The table below lists the ionisation energy and surface energy of 13 films that contain tin. All values were calculated with PBEsol in the unnamed code.

```
crystal             crystal structure    film  ionisation energy (eV)  surface energy (J/m²)
Ag2SnTe2Se(010)                Cmc2_1   6.7 Å                   5.211                  0.185
ZnSnTeSe(11-20)                   R3m  10.2 Å                   4.830                  0.193
SnPb2Se3(100)                    Immm   4.3 Å                   4.759                  0.255
Ge3Sn3Te3SeS2(010)                 Cm  18.6 Å                   4.604                  0.336
SnSiO4(110)                    C222_1  15.4 Å                   8.311                  0.499
SnPb3O6(11-20)                    R-3   5.9 Å                   5.014                  0.549
SnO2(0001)                     P3_221  10.4 Å                   7.384                  0.577
SrCdSnH2(11-20)                  P3m1   7.1 Å                   4.410                  0.611
ZnSnAsP(010)                       Cc  12.2 Å                   4.980                  0.710
Si3Ge2SnC2(11-20)                P3m1   9.0 Å                   4.733                  0.770
GeSn5C4(11-20)                    R3m   7.5 Å                   4.584                  1.167
Ca2SnO4(100)                     Pbam   8.6 Å                   5.631                  1.621
GeSn2N4(010)                   P2_1/m   6.6 Å                   5.883                  1.636
```

From these values, no clear connection between surface energy and ionisation energy can be drawn.